For 6 crystals of space group Cmcm, the table gives the minimum optical phonon frequency, transverse speed of sound and Poisson's ratio as calculated in UPET 0.3.1 at the PET-OMat-S level.

| crystal | min. optical phonon at Γ (cm⁻¹) | transverse speed of sound (km/s) | Poisson's ratio |
|---|---|---|---|
| CaSi6 | 49.2 | 3.930 | 0.258 |
| ThAl4Co | 85.2 | 3.181 | 0.243 |
| Li2NiAs2 | 107.3 | 2.466 | 0.268 |
| K4As3 | 36.9 | 1.976 | 0.236 |
| K4Sb3 | 32.4 | 1.725 | 0.240 |
| K4Bi3 | 18.3 | 1.327 | 0.254 |

- The minimum optical phonon frequency ranges from 18.3 cm⁻¹ for K4Bi3 to 107.3 cm⁻¹ for Li2NiAs2.
- Compared pair by pair, the crystal whose transverse speed of sound is higher usually has the higher minimum optical phonon frequency too.
- The tendency does not hold for CaSi6 and Li2NiAs2. Although CaSi6 has a higher transverse speed of sound (3.930 km/s against 2.466 km/s), its minimum optical phonon frequency of 49.2 cm⁻¹ is lower than the 107.3 cm⁻¹ of Li2NiAs2.